Table of density of states near the Fermi level and maximum atomic spin moment for crystals with the cubic Laves structure

We ran r2SCAN calculations in VASP 6.6.1 for 8 crystals with the cubic Laves structure. The table shows the resulting density of states near the Fermi level and maximum atomic spin moment. We did not relax the structures again here. They had already been relaxed with PBEsol. The mean atomic mass follows directly from each formula.

| crystal | DOS within 0.2 eV of the Fermi level (states/eV per atom) | mean atomic mass (u) | max. spin moment of an atom (μB) |
|---|---|---|---|
| GdPt2 | 0.4 | 182 | 6.80 |
| TaCo2 | 0.8 | 100 | 1.39 |
| HfFe2 | 0.5 | 97 | 2.24 |
| GdZn2 | 0.5 | 96 | 6.90 |
| LuFe2 | 0.8 | 96 | 2.26 |
| Ti2Ta | 1.3 | 92 | 0.76 |
| GdNi2 | 0.4 | 92 | 6.82 |
| Fe2Ni | 0.7 | 57 | 2.48 |

On the whole, the maximum atomic spin moment is smaller in crystals whose density of states near the Fermi level is higher. Compare GdZn2 (density of states near the Fermi level 0.5 states/eV per atom, maximum atomic spin moment 6.90 μB) with GdPt2 (density of states near the Fermi level 0.4 states/eV per atom, maximum atomic spin moment 6.80 μB). Here the crystal with the higher density of states near the Fermi level has the larger maximum atomic spin moment. The mean density of states near the Fermi level is 0.4 states/eV per atom for the 3 crystals that contain gadolinium. It is 0.8 states/eV per atom for all other entries.